Table of minimum direct gap, electron affinity and ionisation energy: films that contain oxygen

The following table holds 8 films that contain oxygen together with their minimum direct gap, electron affinity and ionisation energy, all calculated by me with PBE+D3 in CP2K 2026.2. I did not relax the structures again, as this had been done beforehand with PBE.

```
crystal	crystal structure	film	minimum direct gap (eV)	electron affinity (eV)	ionisation energy (eV)
SiO2(0001)	P3_121	5.5 Å	3.6	4.9	8.419
RbLaO2(11-20)	R-3m	5.6 Å	1.4	1.4	2.710
SnSiO4(100)	P-42_1m	11.3 Å	1.8	5.7	7.497
Ga2O3(10-11)	R-3c	6.3 Å	2.4	5.2	7.588
ZnGeO3(11-20)	R3c	7.6 Å	1.5	5.7	7.184
KClO4(001)	Pnma	3.7 Å	5.4	1.8	7.216
SnCO4(100)	I-4	9.7 Å	2.1	6.4	8.439
NaLaO2(110)	I4_1/amd	5.1 Å	1.0	1.9	2.912
```

In most cases, the crystal with the higher ionisation energy also has the larger minimum direct gap. The tendency does not hold for SnCO4(100) and KClO4(001): although the ionisation energy of SnCO4(100) (8.439 eV) is higher than that of KClO4(001) (7.216 eV), the minimum direct gap of SnCO4(100) (2.1 eV) is smaller than that of KClO4(001) (5.4 eV). I find the largest minimum direct gap for KClO4(001) (5.4 eV) and the smallest for NaLaO2(110) (1.0 eV).